Refractive index at 193 nm, median optical transition energy and reflectance at 589 nm across crystals of three elements

Below are calculated values of the refractive index at 193 nm, median optical transition energy and reflectance at 589 nm for 13 crystals of three elements. The method throughout was r2SCAN (shifted to the G0W0@r2SCAN gap), run in VASP. Mean atomic masses are worked out from the formulae alone and are not part of the computed results.

| crystal | structure | refractive index at 193 nm | mean atomic mass (u) | median optical transition energy (eV) | reflectance at 589 nm (%) |
|---|---|---|---|---|---|
| Li3TaO4 | I-43m | 2.21 | 33.22 | 12.1 | 9.1 |
| Li3NbO4 | I-43m | 2.57 | 22.22 | 11.1 | 10.1 |
| Mn3TeO6 | R-3 | 2.22 | 38.84 | 10.4 | 10.9 |
| Li3BiO4 | I-43m | 1.75 | 36.72 | 9.6 | 11.3 |
| SrBi2O6 | P-31m | 2.08 | 66.84 | 9.0 | 11.8 |
| SnPbO3 | cubic perovskite | 2.07 | 74.78 | 7.6 | 15.5 |
| PbTiO3 | cubic perovskite | 2.67 | 60.61 | 7.1 | 20.2 |
| Mn3WO6 | R-3 | 2.30 | 44.46 | 7.0 | 20.4 |
| CuBS2 | I-42d | 2.06 | 34.62 | 6.6 | 23.6 |
| BeGeP2 | I-42d | 2.22 | 35.90 | 5.5 | 28.3 |
| CuBSe2 | I-42d | 2.68 | 58.07 | 5.5 | 27.2 |
| MgSiAs2 | I-42d | 1.78 | 50.56 | 4.9 | 28.2 |
| CaWSe4 | I4_1/a | 1.75 | 89.97 | 4.3 | 32.3 |

No obvious pattern links the median optical transition energy of these crystals to their refractive index at 193 nm.